Here are calculated values for 10 crystals of two elements, covering band gaps, obtained with G0W0@r2SCAN using VASP. Before these calculations, all structures had been relaxed with HSE06+D3. The mean atomic mass column comes straight from the chemical formula rather than from the calculations.

```
crystal        mean atomic mass (u)  band gap (eV)
HgO (Pnma)                    108.3           2.67
SnI3 (R-3)                    124.9           3.60
HgCl2 (Pnma)                   90.5           5.47
InSe (R-3m)                    96.9           1.33
MgCl2 (R-3m)                   31.7           8.55
CF4 (C2/c)                     17.6          14.62
Bi2Te3 (R3m)                  160.2           0.71
H3C5 (P2_1/c)                   7.9           4.12
SiI3 (R-3)                    102.2           5.14
GeBr3 (R-3)                    78.1           5.42
```

There is a general tendency for the band gap to be smaller where the mean atomic mass is higher, with some exceptions. The trend breaks for HgCl2 relative to H3C5, where a higher mean atomic mass (90.5 u rather than 7.9 u) comes with a band gap that is larger, namely 5.47 eV rather than 4.12 eV. Looking at the band gap, the extremes are CF4 at 14.62 eV and Bi2Te3 at 0.71 eV.